## Computed band gap and mean nearest-neighbour distance for crystals of space group Fm-3m

The following table gives calculated values of band gap and mean nearest-neighbour distance for 7 crystals of space group Fm-3m. The calculations were carried out in ABINIT at the WC level.

<table>
<tr><th>crystal</th><th>band gap (eV)</th><th>mean nearest-neighbour distance (Å)</th></tr>
<tr><td>Li3As</td><td>1.183</td><td>2.64</td></tr>
<tr><td>Ba2ZrTiO6</td><td>2.371</td><td>2.17</td></tr>
<tr><td>Rb2PtCl6</td><td>1.856</td><td>2.60</td></tr>
<tr><td>Li3Sb</td><td>0.740</td><td>2.82</td></tr>
<tr><td>Cs2PdI6</td><td>0.000</td><td>2.98</td></tr>
<tr><td>Sr2ZrTiO6</td><td>2.467</td><td>2.13</td></tr>
<tr><td>Cs2PdBr6</td><td>0.631</td><td>2.76</td></tr>
</table>

A general tendency emerges from the data, in that a smaller band gap is usually found in crystals with a larger mean nearest-neighbour distance. Not all crystals follow the trend, as Li3Sb and Cs2PdBr6 show. The mean nearest-neighbour distance is larger for Li3Sb (2.82 Å versus 2.76 Å), but the band gap of Li3Sb, 0.740 eV, is larger than that of Cs2PdBr6, 0.631 eV.